## Crystals of space group Pmm2: volume per atom, density of states near the Fermi level and density

For 9 crystals of space group Pmm2, the table gives the volume per atom, density of states near the Fermi level and density as calculated with r2SCAN using VASP 6.6.1. The mean atomic mass is derived from the formula alone.

| crystal | mean atomic mass (u) | volume per atom (Å³) | DOS within 0.2 eV of the Fermi level (states/eV per atom) | density (g/cm³) |
|---|---|---|---|---|
| Al3GaP4 | 34 | 19.78 | 0.117 | 2.88 |
| AlGaAsN | 46 | 16.06 | 0.086 | 4.80 |
| Al2Ni3Cu3 | 53 | 11.47 | 0.467 | 7.61 |
| HfNb2VN4 | 59 | 10.36 | 0.435 | 9.44 |
| GaCu6Sb | 72 | 13.31 | 0.259 | 8.93 |
| Ni2AgSn | 86 | 14.54 | 0.570 | 9.82 |
| InCu6Bi | 88 | 14.92 | 0.263 | 9.81 |
| In3Ag3Sn2 | 113 | 23.33 | 0.348 | 8.06 |
| CuPtW2 | 157 | 14.65 | 0.483 | 17.74 |

The density of states near the Fermi level ranges from 0.086 states/eV per atom for AlGaAsN to 0.570 states/eV per atom for Ni2AgSn. As a rule, the density of states near the Fermi level is higher where the density is higher, with some exceptions. InCu6Bi runs against this: its density is higher than that of Al2Ni3Cu3 (9.81 g/cm³ against 7.61 g/cm³), yet its density of states near the Fermi level is lower (0.263 states/eV per atom against 0.467 states/eV per atom). Crystals that contain gallium, 3 in number, average 0.154 states/eV per atom in density of states near the Fermi level. The remaining ones average 0.428 states/eV per atom. A near match in density (9.82 g/cm³ for Ni2AgSn, 9.81 g/cm³ for InCu6Bi) comes with a clear gap in density of states near the Fermi level (0.570 states/eV per atom against 0.263 states/eV per atom).